Calculations with PBEsol in Quantum ESPRESSO give the elastic constant C11 and heat capacity at 300 K of the 12 crystals that contain platinum shown in the table.

\begin{tabular}{lrrr}
\hline
crystal & structure & C11 (GPa) & isobaric heat capacity at 300 K (J/(K·mol of atoms)) \\
\hline
PtIrSi & half-Heusler & 487.3 & 22.83 \\
PtWMo2 & P4/mmm & 405.6 & 24.68 \\
AlPt5P & P4/mmm & 334.1 & 24.17 \\
Pt3Pb & Cu3Au type & 259.8 & 25.51 \\
ZrPtSi & half-Heusler & 241.4 & 23.05 \\
CdPt & WC type & 219.6 & 25.47 \\
PtS & P4\_2/mmc & 212.0 & 21.58 \\
MgPtSb & half-Heusler & 147.1 & 24.36 \\
LiIn2Pt & Heusler & 119.4 & 24.37 \\
CdPtF6 & R-3 & 43.2 & 20.93 \\
K2PtCl4 & P4/mmm & 31.5 & 24.79 \\
K2Pt & antifluorite & 31.2 & 25.20 \\
\hline
\end{tabular}

No consistent connection between elastic constant C11 and heat capacity at 300 K appears in the table. Of the crystals listed, PtIrSi has the highest elastic constant C11 (487.3 GPa) and K2Pt the lowest elastic constant C11 (31.2 GPa).